## Density, volume per atom and formation energy for a set of crystals that contain sulfur

The table lists the density, volume per atom and formation energy of 16 crystals that contain sulfur, calculated with SevenNet-l3i5 in SevenNet. Unlike the other columns, the mean atomic mass comes from the formula alone and was not calculated.

| crystal | structure | density (g/cm³) | volume per atom (Å³) | mean atomic mass (u) | formation energy (eV/atom) |
|---|---|---|---|---|---|
| In2Ge2Te4S | Cm | 5.586 | 30.3 | 101.9 | −0.171 |
| Ga2TeSeS | Cc | 4.370 | 28.7 | 75.6 | −0.545 |
| Cd5Se2S3 | R3m | 4.901 | 27.7 | 81.6 | −0.635 |
| Zn4Te3S | P-43m | 5.179 | 27.1 | 84.5 | −0.524 |
| Cd8Te3Se3S2 | Pmm2 | 6.074 | 27.0 | 98.9 | −0.417 |
| HgPbSeS | R3m | 8.396 | 25.7 | 129.7 | −0.268 |
| BaNa4CS | P-6m2 | 2.540 | 25.5 | 39.1 | 0.091 |
| SnSeS | P4/mbm | 5.127 | 24.8 | 76.6 | −0.202 |
| CuSbS2 | R3m | 4.443 | 23.3 | 62.4 | −0.063 |
| Ca2ZrVS6 | P-3m1 | 2.970 | 23.2 | 41.5 | −1.341 |
| Hg4SeS3 | C2/m | 9.037 | 22.5 | 122.2 | 0.014 |
| ZrHf3S8 | P-4m2 | 5.872 | 20.8 | 73.6 | −1.331 |
| ZrHf3S8 | Pmm2 | 5.872 | 20.8 | 73.6 | −1.331 |
| Cu2HgSiS4 | Pmn2_1 | 5.096 | 19.7 | 60.5 | −0.396 |
| Hf2TeSO10 | Pmc2_1 | 4.528 | 17.7 | 48.3 | −2.050 |
| Ni3S2 | R32 | 5.964 | 13.4 | 48.0 | −0.389 |

There is a general trend in the table. When the mean atomic mass is higher, the density is in most cases higher as well. An exception can be seen in Cd5Se2S3 and Ni3S2. With a mean atomic mass of 81.6 u against 48.0 u, Cd5Se2S3 has the higher mean atomic mass, and still its density is lower: 4.901 g/cm³ against 5.964 g/cm³ for Ni3S2. Although the atoms of Cd5Se2S3 are heavier, Cd5Se2S3 is the less dense of the two, because its atoms take up more room: 27.7 Å³ per atom against 13.4 Å³ for Ni3S2. Ga2TeSeS and Cu2HgSiS4 also go against the tendency. The mean atomic mass of Ga2TeSeS is higher, 75.6 u compared with 60.5 u, but its density is lower, with 4.370 g/cm³ against 5.096 g/cm³ for Cu2HgSiS4. With a volume per atom of 28.7 Å³, the atoms of Ga2TeSeS are spread more widely than those of Cu2HgSiS4 at 19.7 Å³. This is why Ga2TeSeS is the less dense of the two even though its atoms are heavier. If we take only the 3 crystals that contain mercury, the mean density is 7.510 g/cm³. The crystals outside this group give a mean of 4.879 g/cm³.